### Table of substitution energy and gap between filled and empty levels for vanadium-doped crystals

Each row of the table is one of 15 vanadium-doped crystals. The columns give the substitution energy and gap between filled and empty levels. All entries were obtained with PBE in GPAW 26.7.0.

```
crystal     crystal structure                            defect  substitution energy (eV)  gap between filled and empty levels (eV)
ZrHf3O8                  Pmm2         V-doped, cell of 24 atoms                     4.001                                     0.136
BaTiO3                   Amm2         V-doped, cell of 30 atoms                     2.508                                     0.295
HfTi3O8                  Cmmm         V-doped, cell of 24 atoms                     2.446                                     0.067
BaSrTi2O6                P4mm         V-doped, cell of 30 atoms                     2.421                                     0.000
Si2GeN4                    Cc         V-doped, cell of 28 atoms                     1.396                                     0.397
Ti2Si3C5                 P3m1         V-doped, cell of 30 atoms                     0.895                                     0.000
MoP2                 P6_3/mmc         V-doped, cell of 24 atoms                     0.102                                     0.000
WS2                         –  V-doped, sheet, cell of 36 atoms                     0.087                                     0.000
NaCrSe2                  R-3m         V-doped, cell of 28 atoms                    -0.073                                     0.000
Cr2MoSi6                 C222         V-doped, cell of 36 atoms                    -0.182                                     0.000
Cu2ZnSnSe4              I-42m         V-doped, cell of 32 atoms                    -0.199                                     0.000
Si3Ge3N8                   Cc         V-doped, cell of 28 atoms                    -0.791                                     0.048
GaF3                     R-3c         V-doped, cell of 32 atoms                    -0.928                                     0.436
Si2Ge3SnN8                 Pm         V-doped, cell of 28 atoms                    -0.986                                     0.300
WSBr                    F-43m         V-doped, cell of 24 atoms                    -1.028                                     0.096
```

The gaps between filled and empty levels and the substitution energies of these crystals appear unrelated. Taken together, the 4 crystals that contain oxygen average 2.844 eV in substitution energy. The remaining crystals average -0.155 eV. No crystal in the table exceeds the substitution energy of V-doped ZrHf3O8, which is 4.001 eV. None falls below that of V-doped WSBr, which is -1.028 eV. The gap between filled and empty levels is almost equal for V-doped BaTiO3 and V-doped Si2Ge3SnN8, at 0.295 eV and 0.300 eV. The substitution energy is not. It is 2.508 eV for V-doped BaTiO3 and -0.986 eV for V-doped Si2Ge3SnN8. The defect energies assume neutral defects. Atoms added or removed are exchanged with the pure elements.